For each of the 7 gallium-doped crystals below, the substitution energy and maximum gap near the Fermi level were calculated with PBEsol, using VASP 6.6.1.

| crystal | crystal structure | defect | substitution energy (eV) | max. gap near the Fermi level (eV) |
|---|---|---|---|---|
| SiGe2 | C2/m | Ga-doped, +0.5% biaxial strain in the (001) plane, cell of 36 atoms | 0.13 | 0.329 |
| Zn3CdTe2Se2 | Pm | Ga-doped, cell of 32 atoms | 1.03 | 0.525 |
| BSb | zinc blende | Ga-doped, cell of 54 atoms | 0.29 | 0.580 |
| Al2CdSe4 | I-4 | Ga-doped, cell of 35 atoms | 0.67 | 1.975 |
| Sr2HfTiO6 | I4/m | Ga-doped, cell of 40 atoms | 5.94 | 2.831 |
| BeF2 | P6_222 | Ga-doped, cell of 27 atoms | 4.65 | 4.132 |
| Al2O3 | C2/m | Ga-doped, cell of 30 atoms | 3.02 | 4.245 |

- There is a broad tendency for the maximum gap near the Fermi level and the substitution energy to rise together, with some exceptions.
- The tendency does not hold for Ga-doped Al2O3 and Ga-doped Sr2HfTiO6. Although Ga-doped Al2O3 has a larger maximum gap near the Fermi level (4.245 eV, against 2.831 eV for Ga-doped Sr2HfTiO6), its substitution energy of 3.02 eV is lower than the 5.94 eV of Ga-doped Sr2HfTiO6.
- Ga-doped Al2O3 has the largest maximum gap near the Fermi level in the table, at 4.245 eV, while Ga-doped SiGe2 has the smallest, at 0.329 eV.

Defect energies are given for neutral defects, with atoms exchanged with the pure elements.